Crystals that contain gallium: mean nearest-neighbour distances

We calculated the mean nearest-neighbour distances of 8 crystals that contain gallium. The method was PET-OMat-S, and the program was UPET 0.3.1. The mean atomic mass is derived from the formula of each crystal. It is not an output of the calculations.

| crystal | structure | mean nearest-neighbour distance (Å) | mean atomic mass (u) |
|---|---|---|---|
| GaAuSn | I4mm | 2.900 | 128.5 |
| Zr2Ga6C | Fm-3m | 2.359 | 68.1 |
| Ti2GaC | P6_3/mmc | 2.297 | 44.4 |
| MnGaNiPt | F-43m | 2.612 | 94.6 |
| ScAl6GaN8 | C2/m | 2.020 | 24.3 |
| AlGa4In7As12 | P1 | 2.547 | 83.7 |
| ScGaIn2N4 | Cm | 2.062 | 50.0 |
| GaBAs2 | P-4m2 | 2.237 | 57.6 |

- In this table, mean nearest-neighbour distance and mean atomic mass mostly rise together. A few crystals may depart from this.
- Compare Ti2GaC with ScGaIn2N4. The mean nearest-neighbour distance is 2.297 Å for Ti2GaC and 2.062 Å for ScGaIn2N4. The mean atomic mass, however, is 44.4 u for Ti2GaC and 50.0 u for ScGaIn2N4, so that of Ti2GaC is lower.
- Of all crystals listed, GaAuSn has the largest mean nearest-neighbour distance (2.900 Å). ScAl6GaN8 has the smallest mean nearest-neighbour distance (2.020 Å).